### Density, volume per atom, density of states near the Fermi level and Fermi velocity for a set of crystals of three elements

The table below lists the density, volume per atom, density of states near the Fermi level and Fermi velocity of 14 crystals of three elements, all calculated at the LDA level with VASP 6.6.1.

```
crystal  structure  density (g/cm³)  volume per atom (Å³)  DOS within 0.2 eV of the Fermi level (states/eV per atom)  mean Fermi velocity (×10⁵ m/s)
OsBC         P-6m2            13.06                   9.0                                                        0.6                           5.589
ZrMoN2      P4/mmm             8.39                  10.6                                                        0.6                           5.373
Co2AgMo     P4/mmm            10.74                  12.4                                                        1.3                           2.336
NiAgRu2     P4/mmm            11.67                  13.1                                                        1.2                           3.271
Ni2AuSn    Heusler            12.96                  13.9                                                        0.5                           7.063
PtRhMo2       Pmm2            14.17                  14.4                                                        0.6                           5.384
W2SiGe        Cmmm            13.28                  14.6                                                        0.7                           6.703
NiAu2Pt      P-6m2            18.25                  14.7                                                        1.0                           3.388
ScInCu2    Heusler             7.81                  15.2                                                        0.4                           5.978
MgNbPt2     P4/mmm            13.75                  15.3                                                        0.4                           6.129
ZrTiSi2       Pmmm             5.22                  15.5                                                        0.5                           4.700
ZnCd2Pt     P4/mmm            12.03                  16.7                                                        0.3                           9.715
SiGe2Sn         P2             6.28                  19.3                                                        0.4                          10.465
CoGeTe2       C2/m             7.95                  20.2                                                        0.7                           5.638
```

In most cases, the crystal with the higher Fermi velocity of a given pair is the one with the lower density of states near the Fermi level. Compare W2SiGe with ZrTiSi2: the Fermi velocity is higher for W2SiGe (6.703 ×10⁵ m/s, against 4.700 ×10⁵ m/s), whereas the density of states near the Fermi level is higher (0.7 states/eV per atom, against 0.5 states/eV per atom). Another case of this kind concerns Ni2AuSn and ScInCu2. Although the Fermi velocity of Ni2AuSn is higher (7.063 ×10⁵ m/s, as opposed to 5.978 ×10⁵ m/s for ScInCu2), its density of states near the Fermi level is higher, namely 0.5 states/eV per atom against 0.4 states/eV per atom.